The table below lists the effective hole mass and minimum direct gap of 6 crystals of space group P3m1, which we calculate with optB86b-vdW in VASP. The crystal structures used here are relaxed beforehand with PBEsol. The column for mean atomic mass comes from the formula alone.

```
crystal    hole mass (mₑ)  minimum direct gap (eV)  mean atomic mass (u)
Zn2GeO3             2.416                     0.86                 41.90
MgZn2O3             0.843                     1.34                 33.84
Al2GaInN4           0.762                     0.95                 36.82
KLuZnH6             0.422                     1.58                 31.72
KLuMgH6             0.382                     2.40                 27.16
KLuCdH6             0.346                     1.49                 36.95
```

Most crystals that have a larger effective hole mass show a smaller minimum direct gap. The tendency does not hold for MgZn2O3 and Al2GaInN4. With 0.843 mₑ against 0.762 mₑ, MgZn2O3 has the larger effective hole mass, yet its minimum direct gap (1.34 eV) is larger than that of Al2GaInN4 (0.95 eV). For effective hole mass, the values run between 0.346 mₑ for KLuCdH6 and 2.416 mₑ for Zn2GeO3. A mean effective hole mass of 0.383 mₑ holds for the 3 crystals that contain potassium, against 1.340 mₑ for the remaining ones.